Calculated bulk modulus, Young's modulus and band gap for crystals of space group P-3m1

The table lists the bulk modulus, Young's modulus and band gap of 6 crystals of space group P-3m1, calculated with PBE in VASP.

| crystal | bulk modulus (GPa) | Young's modulus (GPa) | band gap (eV) |
|---|---|---|---|
| LaAl2Pb2 | 44.56 | 60.29 | 0.00 |
| LiMg2Ag3 | 56.46 | 50.09 | 0.00 |
| BaMg2Sb2 | 36.29 | 59.41 | 0.84 |
| SrMg2P2 | 54.49 | 98.30 | 1.45 |
| CsTlI2 | 10.56 | 11.60 | 2.87 |
| Cs2TiF6 | 18.67 | 20.95 | 4.85 |

The bulk modulus and the band gap mostly move in opposite directions across the table. SrMg2P2 and LaAl2Pb2 go the other way. SrMg2P2 has the higher bulk modulus, 54.49 GPa against 44.56 GPa, and still its band gap is larger, 1.45 eV against 0.00 eV. Crystals that contain magnesium, 3 in all, average 0.76 eV in band gap, against 2.57 eV for the remainder.